Computed mean nearest-neighbour distance and surface energy of films with (0001) faces

Below are 12 films with (0001) faces. For each one, the table shows the mean nearest-neighbour distance and surface energy that come out of our PET-OMAD-S calculations in UPET.

```
crystal       crystal structure    film  mean nearest-neighbour distance (Å)  surface energy (J/m²)
Na3Bi(0001)            P6_3/mmc  19.3 Å                                3.157                   0.25
HgSn3(0001)            P6_3/mmc   5.5 Å                                3.192                   0.31
Tl3Pb(0001)            P6_3/mmc   5.6 Å                                3.386                   0.34
GaCu3(0001)            P6_3/mmc   8.5 Å                                2.552                   1.27
Hf3Sb(0001)            P6_3/mmc   5.2 Å                                2.968                   1.34
Zr3Al(0001)            P6_3/mmc   7.5 Å                                2.971                   1.67
Li3Ga2(0001)               R-3m  18.4 Å                                2.605                   1.77
MoSi2(0001)              P6_222  13.1 Å                                2.500                   1.88
TaSi2(0001)              P6_222  11.0 Å                                2.555                   2.26
SiO2(0001)               P3_121  10.9 Å                                1.599                   2.34
Mn(0001)                    hcp  12.0 Å                                2.375                   3.11
B(0001)                    R-3m  12.5 Å                                1.714                   3.47
```

The mean nearest-neighbour distance runs from 1.599 Å for SiO2(0001) up to 3.386 Å for Tl3Pb(0001). If we compare any two crystals, the one with the larger mean nearest-neighbour distance most often has the lower surface energy. Tl3Pb(0001) breaks this: its mean nearest-neighbour distance is 3.386 Å against 3.157 Å for Na3Bi(0001), so it has the larger mean nearest-neighbour distance, yet its surface energy of 0.34 J/m² is higher than the 0.25 J/m² of Na3Bi(0001).